### Crystals of two elements: densities of states near the Fermi level

For 11 crystals of two elements, the densities of states near the Fermi level were calculated with LDA using PySCF, and the results are collected in the table below. Each structure had already been relaxed with r2SCAN, and these calculations were performed on the resulting geometries. The mean atomic mass listed here requires no calculation beyond averaging the atomic masses in the formula.

| crystal | structure | mean atomic mass (u) | DOS within 0.2 eV of the Fermi level (states/eV per atom) |
|---|---|---|---|
| Zr4O | Pm-3m | 76.18 | 0.791 |
| SnPb3 | P-4m2 | 185.08 | 0.228 |
| V3Si | Pm-3n | 45.23 | 1.538 |
| Ge5C | P3m1 | 62.53 | 0.076 |
| NbN | WC type | 53.46 | 0.131 |
| Ag3Sn | Pmmn | 110.58 | 0.264 |
| Ta5W3 | P2/m | 182.03 | 0.733 |
| AlSb | I-4m2 | 74.37 | 0.387 |
| CrB2 | P6/mmm | 24.54 | 0.725 |
| AlRu | CsCl type | 64.03 | 0.775 |
| Pd4Se | P-42_1c | 100.93 | 0.472 |

In terms of density of states near the Fermi level, V3Si (1.538 states/eV per atom) and Ge5C (0.076 states/eV per atom) mark the two ends of the range. Within this set, knowing the density of states near the Fermi level of a crystal says little about its mean atomic mass.